Crystals of space group P6_3/mmc: maximum zone-centre phonon frequency without LO shift, minimum optical phonon frequency and mean nearest-neighbour distance

Listed here are 10 crystals of space group P6_3/mmc with their maximum zone-centre phonon frequency without LO shift, minimum optical phonon frequency and mean nearest-neighbour distance. All values were calculated with PET-OMat-S in UPET.

| crystal | max. phonon at Γ, no LO shift (cm⁻¹) | min. optical phonon at Γ (cm⁻¹) | mean nearest-neighbour distance (Å) |
|---|---|---|---|
| BaZrS3 | 353.77 | −108.4 | 2.75 |
| ScAl3C3 | 766.82 | 66.5 | 2.07 |
| CeIrAs | 228.05 | −28.5 | 2.70 |
| Ta2NbN3 | 540.87 | 66.2 | 2.23 |
| ThSi | 249.76 | 61.6 | 2.93 |
| Ti3TaC2 | 651.18 | 28.8 | 2.26 |
| NaCl | 180.34 | 81.3 | 2.76 |
| Ti2AlSn | 322.67 | 34.8 | 2.86 |
| YNbN2 | 615.56 | 112.5 | 2.29 |
| Li3P | 478.74 | 126.1 | 2.48 |

Of all entries, ThSi has the largest mean nearest-neighbour distance (2.93 Å) and ScAl3C3 the smallest (2.07 Å). On the whole, the maximum zone-centre phonon frequency without LO shift runs against the mean nearest-neighbour distance, with a larger mean nearest-neighbour distance usually accompanied by a lower maximum zone-centre phonon frequency without LO shift. For ThSi and NaCl, the tendency is reversed. Although ThSi has the larger mean nearest-neighbour distance (2.93 Å against 2.76 Å), its maximum zone-centre phonon frequency without LO shift of 249.76 cm⁻¹ is higher than that of NaCl, 180.34 cm⁻¹.

Negative entries in this table stand for imaginary frequencies. A structure with such a mode is not stable in the form shown.